Below, the table shows the shear modulus and maximum zone-centre phonon frequency without LO shift of 14 crystals that contain bismuth, as we calculate them with PET-OMat-S in UPET.

| crystal | structure | shear modulus (GPa) | max. phonon at Γ, no LO shift (cm⁻¹) |
|---|---|---|---|
| YPbBi2 | P4/mmm | 13.03 | 92.7 |
| Pt4Bi7Sb | R3 | 22.68 | 144.7 |
| BiSb3Te5Se | Cm | 7.18 | 163.1 |
| BiSbTe2Se | Cm | 6.06 | 171.7 |
| In2Ni2Bi | P3m1 | 10.35 | 187.4 |
| NiCuSnBi | Pmm2 | 33.80 | 241.0 |
| NaBiPI | R3m | 15.83 | 261.9 |
| MgSnBiP | I2_12_12_1 | 16.89 | 323.0 |
| LiPd2Bi | P4/mmm | 16.48 | 363.5 |
| Nb2BiAsS4 | P-3m1 | 29.78 | 414.0 |
| Bi2SeO2 | I4/mmm | 24.77 | 415.3 |
| NaFeBi2O6 | R3 | 46.20 | 549.9 |
| Ba2VBiO6 | P4/mmm | 69.52 | 593.6 |
| B3BiSbAs | P3m1 | 74.73 | 658.6 |

Of all the crystals here, B3BiSbAs shows the highest maximum zone-centre phonon frequency without LO shift, at 658.6 cm⁻¹, while YPbBi2 shows the lowest maximum zone-centre phonon frequency without LO shift, at 92.7 cm⁻¹. The maximum zone-centre phonon frequency without LO shift and the shear modulus mostly rise together: a higher maximum zone-centre phonon frequency without LO shift usually comes with a higher shear modulus. BiSbTe2Se does not follow this trend. Its maximum zone-centre phonon frequency without LO shift is higher than that of YPbBi2 (171.7 cm⁻¹ against 92.7 cm⁻¹), but its shear modulus is lower (6.06 GPa against 13.03 GPa). Averaged over the 3 crystals that contain oxygen, the maximum zone-centre phonon frequency without LO shift is 519.6 cm⁻¹. For the remaining crystals, the mean is 274.7 cm⁻¹. Calculations of this kind do not show whether all of these crystals can be made, and some of them exist only on paper.